For 14 crystals of space group I4/mcm the formation energy and lattice parameter a were computed with HSE06, using the unnamed plane-wave code, and the results are listed below. The average atomic mass is just a consequence of the composition, so it is not an output of the calculations.

| crystal | mean atomic mass (u) | formation energy (eV/atom) | a (Å) |
|---|---|---|---|
| Pd3Ge | 97.97 | -0.59 | 5.44 |
| Pt3Ge | 164.47 | -0.46 | 5.51 |
| SrB2C2 | 26.65 | -0.33 | 5.38 |
| Ba3AlO5 | 57.66 | -2.56 | 7.21 |
| Ta2Co | 140.28 | -0.06 | 6.04 |
| Ir3Ge | 162.32 | -0.22 | 5.25 |
| In2Pt | 141.57 | -0.53 | 6.67 |
| Al5Rh | 39.64 | -0.55 | 6.40 |
| AlPt3 | 153.06 | -0.85 | 5.47 |
| In2Cu | 97.73 | -0.04 | 6.72 |
| AlPd3 | 86.56 | -0.80 | 5.37 |
| CuSn2 | 100.32 | 0.07 | 6.75 |
| Al5Cu | 33.08 | -0.02 | 6.25 |
| Ba3GaO5 | 62.41 | -2.24 | 7.21 |

In this table there is no clear relation between the mean atomic mass and the formation energy. At the top end of the formation energy column sits CuSn2 with 0.07 eV/atom. At the bottom end sits Ba3AlO5 with -2.56 eV/atom.